## Calculated mean nearest-neighbour distance and surface energy of films that contain tantalum

The 14 films that contain tantalum in the following table are characterised by their mean nearest-neighbour distance and surface energy, each value being the result of a calculation with PET-MAD-S 1.6 in UPET.

| crystal | crystal structure | film | mean nearest-neighbour distance (Å) | surface energy (J/m²) |
|---|---|---|---|---|
| Ta6C2N(11-20) | P312 | 8.1 Å | 2.11 | 3.7 |
| TaNb2C3(001) | Immm | 4.8 Å | 2.18 | 3.5 |
| TaNbN2(100) | Imm2 | 8.8 Å | 2.14 | 3.4 |
| Ta3NbN4(100) | Imm2 | 4.4 Å | 2.10 | 3.4 |
| Ta2CN(100) | Imm2 | 7.4 Å | 2.13 | 3.3 |
| TaNb3Ru4(010) | Cmmm | 11.9 Å | 2.62 | 3.0 |
| TaW(010) | Cmmm | 6.9 Å | 2.74 | 3.0 |
| TaNb5P6(010) | Imm2 | 10.0 Å | 2.48 | 2.7 |
| TaNbC2(11-20) | P-6m2 | 5.6 Å | 2.08 | 2.6 |
| TaNbRu2(110) | P4/mmm | 8.6 Å | 2.64 | 2.6 |
| TaPd3(100) | I4/mmm | 5.9 Å | 2.69 | 2.3 |
| TaPd8(100) | I4/mmm | 16.5 Å | 2.70 | 1.9 |
| TaGa3(100) | I4/mmm | 5.8 Å | 2.67 | 1.7 |
| TaTe4(110) | P4/mcc | 14.1 Å | 2.85 | 0.1 |

The surface energies range from 0.1 J/m² for TaTe4(110) up to 3.7 J/m² for Ta6C2N(11-20). A tendency can be seen between the two properties, in that a larger mean nearest-neighbour distance usually comes with a lower surface energy. The tendency does not hold everywhere. Compared with TaNbC2(11-20), TaNb2C3(001) has the larger mean nearest-neighbour distance (2.18 Å against 2.08 Å) but a surface energy that is higher, 3.5 J/m² against 2.6 J/m². Another departure occurs between TaW(010) and TaNbRu2(110). Here TaW(010) combines the larger mean nearest-neighbour distance, 2.74 Å as against 2.64 Å, with a surface energy of 3.0 J/m² that is higher than that of TaNbRu2(110) (2.6 J/m²). Grouping the crystals shows a mean surface energy of 3.5 J/m² for the 4 that contain nitrogen, set against 2.3 J/m² for all the others.